Crystals that contain zinc compared by Poisson's ratio, elastic constant C33 and band gap

For 6 crystals that contain zinc, the Poisson's ratio, elastic constant C33 and band gap were calculated with optB88-vdW in SIESTA, and the results are collected below. Only the mean atomic mass is not a calculated result. It is obtained from the formula.

```
crystal,structure,Poisson's ratio,C33 (GPa),band gap (eV),mean atomic mass (u)
Mg3ZnO4,R-3m,0.221,313.35,3.3,25
ZnGeN2,R-3m,0.251,419.94,0.5,42
Na2Zn,I4/mcm,0.258,50.18,0.0,37
SrZnO2,P4/mmm,0.265,164.48,0.0,46
ZnTe,R3m,0.321,97.48,1.2,96
RbZnCl3,P6_3/mmc,0.363,57.59,4.2,51
```

The Poisson's ratio ranges from 0.221 for Mg3ZnO4 up to 0.363 for RbZnCl3. The mean atomic mass and the Poisson's ratio largely go together: a higher mean atomic mass usually comes with a higher Poisson's ratio. One exception is ZnGeN2, which has a higher mean atomic mass than Na2Zn (42 u against 37 u) but a lower Poisson's ratio (0.251 against 0.258).